Calculated formation energy, density of states near the Fermi level and mean nearest-neighbour distance of crystals of space group Imm2 that contain nitrogen

For 9 crystals of space group Imm2 that contain nitrogen, the formation energy, density of states near the Fermi level and mean nearest-neighbour distance were calculated with PBE. The program used was the unnamed code. The table below shows the results.

```
crystal     formation energy (eV/atom)  DOS within 0.2 eV of the Fermi level (states/eV per atom)  mean nearest-neighbour distance (Å)
TaNbN2                           −1.14                                                       0.06                                2.229
ZrTi2Nb2N5                       −1.40                                                       0.45                                2.161
ZrHfTiN3                         −1.67                                                       0.40                                2.212
Ti4MoCN4                         −1.26                                                       0.46                                2.125
In5AsN4                           0.15                                                       0.10                                2.237
Hf2TiCN2                         −1.46                                                       0.32                                2.218
TiNb3N4                          −1.20                                                       0.44                                2.202
ZrHf3N4                          −1.65                                                       0.25                                2.274
WMoN2                            −0.20                                                       0.53                                2.171
```

The density of states near the Fermi level and the mean nearest-neighbour distance tend to move in opposite directions: a higher density of states near the Fermi level usually goes with a smaller mean nearest-neighbour distance. The tendency does not hold for ZrHf3N4 and TaNbN2. For ZrHf3N4, the density of states near the Fermi level is 0.25 states/eV per atom and the mean nearest-neighbour distance is 2.274 Å. For TaNbN2, they are 0.06 states/eV per atom and 2.229 Å. So ZrHf3N4 has the higher density of states near the Fermi level but the larger mean nearest-neighbour distance. Among these crystals, the mean nearest-neighbour distance ranges from 2.125 Å for Ti4MoCN4 to 2.274 Å for ZrHf3N4.